## Crystals that contain gallium: elastic constant C44, maximum zone-centre phonon frequency without LO shift and Young's modulus

This update covers 20 crystals that contain gallium, with the elastic constant C44, maximum zone-centre phonon frequency without LO shift and Young's modulus of each calculated with SevenNet-0 in SevenNet 0.13.0.

| crystal | structure | C44 (GPa) | max. phonon at Γ, no LO shift (cm⁻¹) | Young's modulus (GPa) |
|---|---|---|---|---|
| ScGaAu2S4 | P-3m1 | 9.48 | 358.1 | 50 |
| LaGaIn | P-6m2 | 9.62 | 168.3 | 15 |
| LiGaS2 | R3m | 11.13 | 416.9 | 36 |
| Al2Ga4SbN5 | P3m1 | 13.07 | 725.6 | 88 |
| Ga5SbP2N2 | R3m | 13.62 | 434.5 | 43 |
| Ga5InSb6 | R3 | 13.65 | 179.8 | 39 |
| AlGa2InSb4 | R3m | 13.67 | 273.3 | 38 |
| Ga5Sb2As2P | R3m | 14.16 | 337.5 | 49 |
| GaIn3Sb2P2 | R3m | 14.22 | 336.3 | 43 |
| GaIn2Cu3Se6 | P-4m2 | 20.25 | 227.7 | 44 |
| Ba2LiGaO4 | P4/mmm | 21.39 | 820.8 | 86 |
| GaCuS2 | P3m1 | 21.66 | 372.4 | 59 |
| AlGaBAs3 | P3m1 | 29.55 | 534.4 | 85 |
| GaIn3P4 | P-43m | 30.16 | 310.3 | 71 |
| Al2Ga4As3P3 | P-4m2 | 38.20 | 374.3 | 83 |
| Mg2Ti3GaO8 | R-3m | 51.87 | 601.0 | 143 |
| YGaIn2O6 | R3 | 52.82 | 580.4 | 144 |
| Mn4AlGaC2 | P-6m2 | 52.88 | 511.0 | 126 |
| Lu2GaInO6 | P-6m2 | 75.51 | 659.8 | 163 |
| ScGa2InO6 | P-3m1 | 86.82 | 641.8 | 185 |

Where the Young's modulus is higher, the maximum zone-centre phonon frequency without LO shift is usually higher too. GaIn3P4 and LiGaS2 go against this. The Young's modulus of GaIn3P4 is higher (71 GPa versus 36 GPa), but its maximum zone-centre phonon frequency without LO shift, 310.3 cm⁻¹, is lower than the 416.9 cm⁻¹ of LiGaS2. Ba2LiGaO4 and AlGaBAs3 have almost the same Young's modulus (86 GPa and 85 GPa), but their maximum zone-centre phonon frequency without LO shift differs clearly, 820.8 cm⁻¹ against 534.4 cm⁻¹. If we take only the 5 crystals that contain oxygen, their mean maximum zone-centre phonon frequency without LO shift is 660.8 cm⁻¹, while the rest of the table averages 370.7 cm⁻¹.